For 15 crystals of space group R-3m that contain nitrogen, the density, formation energy and mean nearest-neighbour distance were calculated with PET-OMat-S, using UPET 0.3.1. The results are collected in the table that follows. The mean atomic mass is included for reference. It depends only on the formula and not on any calculation.

```
crystal,density (g/cm³),formation energy (eV/atom),mean atomic mass (u),mean nearest-neighbour distance (Å)
Ba2N,4.4,-0.44,96.2,2.7868
Y2Sc2InN5,5.7,-1.41,45.3,2.3381
Y2ScAlN4,5.1,-1.56,38.2,2.2775
Sc3InN4,5.3,-1.39,38.2,2.2703
NaSbN2,5.6,0.08,43.2,2.2685
AlIn3N4,7.5,-0.02,53.4,2.2576
ZrNb3N4,7.8,-1.14,53.2,2.2390
Sc7AlN8,4.2,-1.85,28.4,2.2265
HfNb3N4,9.5,-1.15,64.2,2.2253
Nb2CN,7.8,-0.78,53.0,2.2170
TiNb3N4,7.4,-1.13,47.8,2.1892
Zr3Hf3N8,8.1,-1.67,65.8,2.1317
TaAuN2,12.4,-0.50,101.5,2.0832
Al4InN5,5.2,-0.87,29.3,2.0795
CaGeN2,3.2,-0.26,35.2,1.8966
```

There is a general tendency for the density to be higher where the mean atomic mass is higher. One departure from the rule concerns Ba2N and TiNb3N4. Although Ba2N has the higher mean atomic mass (96.2 u, compared with 47.8 u), its density of 4.4 g/cm³ is lower than the 7.4 g/cm³ of TiNb3N4. Density is the mean atomic mass divided by the volume per atom. For Ba2N the volume per atom is 36.5 Å³, while for TiNb3N4 it is 10.7 Å³, and this difference more than offsets the heavier atoms of Ba2N, making it the less dense crystal. Of all the entries, TaAuN2 shows the highest density and CaGeN2 the lowest: 12.4 g/cm³ against 3.2 g/cm³. Averaged over the 4 crystals that contain scandium, the density is 5.1 g/cm³. For the remainder, the average is 7.2 g/cm³. The sequence TiNb3N4 7.4 g/cm³, ZrNb3N4 7.8 g/cm³, HfNb3N4 9.5 g/cm³ exchanges one element for the next one down its group, and the density increases steadily along the way.